The table below lists the calculated maximum atomic spin moment and gap between filled and empty levels of 16 point defects in crystals that contain nitrogen. All values were obtained with HSE06 in VASP. Before these calculations, all structures were relaxed with LDA.

```
crystal	crystal structure	defect	max. spin moment of an atom (μB)	gap between filled and empty levels (eV)
Si3Ge3N8	P-6	N interstitial, cell of 29 atoms	0.365	2.452
Si9Ge3N16	P1	C-doped, cell of 28 atoms	0.382	2.332
BN	–	Ge-doped, sheet, cell of 32 atoms	0.330	2.213
Sc2AlInN4	P2/m	Mn-doped, −0.5% biaxial strain in the (001) plane, cell of 32 atoms	2.038	1.481
Si3N4	I-43d	Si vacancy, cell of 27 atoms	0.518	1.324
Ge3N4	P31c	N interstitial, cell of 29 atoms	0.556	1.067
NaCNO	R3m	Hg-doped, cell of 32 atoms	0.448	1.036
GaAl3N4	P3m1	Al vacancy (site 2 of 3), cell of 31 atoms	0.546	0.999
Ge2SiN4	Pm	O-doped, cell of 28 atoms	0.302	0.783
AlBN2	–	Zn-doped, sheet, cell of 32 atoms	0.269	0.767
Si5GeN8	Pm	N vacancy (site 2 of 8), cell of 27 atoms	0.174	0.721
ScAl5N6	R3	N vacancy (site 2 of 4), cell of 23 atoms	0.277	0.581
MgSnN2	R3m	Mg-on-Sn antisite, cell of 64 atoms	0.689	0.576
Si2GeN4	Pm	Ge vacancy (site 2 of 2), cell of 27 atoms	0.799	0.043
GaIn2N3	C2/m	Ga vacancy, +2.25% biaxial strain in the (10-10) plane, cell of 23 atoms	0.387	0.000
Al5InN6	P3m1	5.56% C	0.299	0.000
```

Comparing the gap between filled and empty levels with the maximum atomic spin moment across the table reveals no consistent pattern. Among the entries, 3 contain indium. Their mean maximum atomic spin moment is 0.908 μB, compared with 0.435 μB for the rest.